Using SevenNet with SevenNet-l3i5, the maximum shift of a host atom and defect formation energy were calculated for each of 9 point defects in crystals that contain silicon, and the table records the results.

| crystal | crystal structure | defect | max. shift of a host atom (Å) | defect formation energy (eV) |
|---|---|---|---|---|
| Si2SnO6 | C2 | O vacancy (site 2 of 3), cell of 35 atoms | 0.673 | 5.29 |
| Si | diamond | F interstitial, cell of 33 atoms | 0.654 | −1.09 |
| Si5Ge3 | P3m1 | Ge vacancy (site 2 of 3), cell of 31 atoms | 0.435 | 2.57 |
| In2SiGeO7 | Cm | O vacancy (site 4 of 5), cell of 32 atoms | 0.321 | 3.64 |
| MgSiAs2 | I-42d | Li interstitial, cell of 33 atoms | 0.245 | −0.38 |
| Si3Ge3N8 | P-6 | N vacancy (next to 3 Ge), cell of 27 atoms | 0.184 | 1.67 |
| CoNi3Si8 | Pmmm | Ni interstitial, cell of 25 atoms | 0.144 | 0.17 |
| HfPtSi | Pnma | Pt vacancy, cell of 23 atoms | 0.092 | 2.53 |
| SiC | R3m | C vacancy (site 5 of 5), cell of 69 atoms | 0.078 | 2.24 |

At one end of the range stood the O vacancy in Si2SnO6, with a maximum shift of a host atom of 0.673 Å, the largest maximum shift of a host atom in the table. At the other end stood the C vacancy in SiC, with 0.078 Å. Sorting the crystals by maximum shift of a host atom left their defect formation energy values in no recognisable order. All defects were taken as neutral. Their energies referred to atoms exchanged with the pure elements.